Computed density of states near the Fermi level and degree of spin polarisation near the Fermi level of selected crystals of space group I4mm

Calculated values of density of states near the Fermi level and degree of spin polarisation near the Fermi level for 7 crystals of space group I4mm follow. Method: PBE. Program: Quantum ESPRESSO. All structures had been relaxed with PBEsol prior to the calculations. The column of mean atomic mass comes from the chemical formula alone.

| crystal | mean atomic mass (u) | DOS within 0.2 eV of the Fermi level (states/eV per atom) | degree of spin polarisation (%) |
|---|---|---|---|
| HfRuPb2O6 | 79 | 0.29 | 94.0 |
| ZrHfCrN3 | 61 | 0.34 | 5.6 |
| Fe2CoPt2 | 112 | 0.72 | 37.8 |
| BaFe2BiP | 98 | 0.79 | 35.5 |
| Fe2NiPt2 | 112 | 0.86 | 38.4 |
| Fe2Co2Ni | 58 | 1.23 | 75.8 |
| Fe2CoNi2 | 58 | 1.43 | 8.4 |

No clear relation between the degree of spin polarisation near the Fermi level and the mean atomic mass is seen in this table. ZrHfCrN3 sits at the bottom in degree of spin polarisation near the Fermi level with 5.6 %. HfRuPb2O6 sits at the top with 94.0 %.